# Crystals of three elements: computed band gap and linear thermal expansion coefficient at 300 K

For 9 crystals of three elements, the band gap and linear thermal expansion coefficient at 300 K were calculated with PBE using Quantum ESPRESSO. The values are given below. The column with the mean atomic mass is derived from the formula, not from the calculated results.

```
crystal         structure  band gap (eV)  mean atomic mass (u)  linear thermal expansion at 300 K (×10⁻⁶/K)
HfTi2B6              R-3m           0.00                    38                                            5
YScCu2            Heusler           0.00                    65                                           14
Sc4SN3              Pm-3m           0.00                    32                                           15
CaMg3O4             Pm-3m           3.40                    22                                           15
CsCaF3   cubic perovskite           6.93                    46                                           19
KMgH3    cubic perovskite           2.47                    13                                           19
KMgF3    cubic perovskite           6.97                    24                                           20
Na2HF              P4/mmm           3.53                    16                                           37
Na2BrCl            P4/mmm           4.44                    40                                           46
```

Where a crystal has a larger band gap than another, its linear thermal expansion coefficient at 300 K is in most cases larger as well. A counterexample is given by CsCaF3 and Na2HF. Although CsCaF3 has the larger band gap (6.93 eV against 3.53 eV), a smaller linear thermal expansion coefficient at 300 K is obtained for it (19 ×10⁻⁶/K against 37 ×10⁻⁶/K).